11 point defects in crystals that contain nitrogen were calculated with PBEsol in VASP. The table gives their maximum atomic spin moment and change in volume per atom.

| crystal | crystal structure | defect | max. spin moment of an atom (μB) | change in volume (%) |
|---|---|---|---|---|
| LiSiNO | Pca2_1 | Mn-doped, cell of 32 atoms | 3.72 | 0.87 |
| BaCSNCl | P2_1/m | 12.5% As | 0.35 | 1.42 |
| Ge2SiN4 | I-42d | B-doped, cell of 28 atoms | 0.08 | −3.80 |
| AlN | wurtzite | C-doped, +0.75% biaxial strain in the (0001) plane, cell of 36 atoms | 0.28 | 0.06 |
| Ti3CrN4 | Pm-3m | Mo-doped, cell of 32 atoms | 2.28 | 1.03 |
| NaNO3 | R-3c | 12.5% Si | 0.20 | 2.48 |
| Si3N4 | P6_3/m | 3.12% C | 0.35 | 0.71 |
| SrMg2N2 | P4mm | 12.5% Cu | 0.22 | −1.32 |
| Ge3N4 | I-43d | C-doped, cell of 28 atoms | 0.35 | 1.04 |
| MoN | P6_3/mmc | 25% Mn | 2.16 | −3.87 |
| Al5GaN6 | P31m | 6.67% Cd | 0.14 | 2.58 |

The change in volume per atom is largest for Al5GaN6 with 6.67% Cd at 2.58 % and smallest for MoN with 25% Mn at −3.87 %. The change in volume per atom and the maximum atomic spin moment do not follow each other in any clear way here. With changes in volume per atom of 1.03 % and 1.04 %, Mo-doped Ti3CrN4 and C-doped Ge3N4 are almost equal in change in volume per atom, while their maximum atomic spin moments of 2.28 μB and 0.35 μB differ clearly.